## Computed band gaps for crystals of space group I-42m

We calculated the band gaps of 7 crystals of space group I-42m with LDA as implemented in SIESTA, and the table that follows reports the values obtained. The geometries entering the calculations had been obtained earlier by relaxation with PBE. The mean atomic mass in the table is not a result of the calculations but follows directly from the chemical formula.

| crystal | band gap (eV) | mean atomic mass (u) |
|---|---|---|
| ZnAl2Se4 | 1.8 | 62.18 |
| ZnGa2Se4 | 0.8 | 74.39 |
| ZnIn2Se4 | 0.7 | 87.27 |
| GaHgSe2 | 0.2 | 107.06 |
| SrRu2PbO6 | 0.0 | 59.30 |
| BaSrRu2O6 | 0.0 | 52.31 |
| Fe2Co5NiPt8 | 0.0 | 126.61 |

When one element is exchanged for the next one down its group, as in ZnAl2Se4 1.8 eV, ZnGa2Se4 0.8 eV, ZnIn2Se4 0.7 eV, the band gap decreases at each step. Sorting the crystals by mean atomic mass does not bring their band gap into any recognizable order. The mean band gap amounts to 1.1 eV among the 3 crystals that contain zinc and to 0.1 eV among the remaining ones. The band gaps obtained here with LDA are likely smaller than measured ones, as is usual for this method.